The table lists the elastic constant C11, elastic constant C44 and maximum zone-centre phonon frequency without LO shift of 16 crystals of two elements, all calculated with LDA in the unnamed plane-wave code.

| crystal | structure | C11 (GPa) | C44 (GPa) | max. phonon at Γ, no LO shift (cm⁻¹) |
|---|---|---|---|---|
| VN | rock salt | 751 | 144.24 | 408.74 |
| VB | rock salt | 622 | 111.37 | 662.27 |
| ThRh3 | Cu3Au type | 315 | 101.25 | 184.43 |
| TaCu | WC type | 266 | 61.36 | 221.18 |
| Al3Co | P4/mmm | 248 | 7.53 | 320.93 |
| Si11Ge | R3 | 188 | 48.07 | 504.24 |
| Sc4C3 | R-3m | 182 | 54.20 | 619.24 |
| Si3Ge | P-4m2 | 180 | 73.55 | 490.88 |
| Si11Sn | R3 | 176 | 44.60 | 505.20 |
| Si3Sn | P-4m2 | 149 | 57.81 | 458.52 |
| SiGe | zinc blende | 144 | 72.47 | 411.63 |
| TiCu | WC type | 135 | 48.57 | 262.47 |
| Al3Cd | P-6m2 | 109 | 28.23 | 305.40 |
| ZnHg | P4/mmm | 79 | 17.25 | 107.18 |
| TlAg | P4/mmm | 75 | 3.99 | 106.77 |
| Zn2Sn | antifluorite | 61 | 1.34 | 152.33 |

The elastic constant C44 ranges from 1.34 GPa for Zn2Sn to 144.24 GPa for VN. The elastic constant C11 and the elastic constant C44 broadly go together: crystals whose elastic constant C11 is higher mostly have a higher elastic constant C44. The tendency fails for Al3Co relative to SiGe: the elastic constant C11 is higher for Al3Co (248 GPa, as against 144 GPa), whereas the elastic constant C44 is lower (7.53 GPa, as against 72.47 GPa).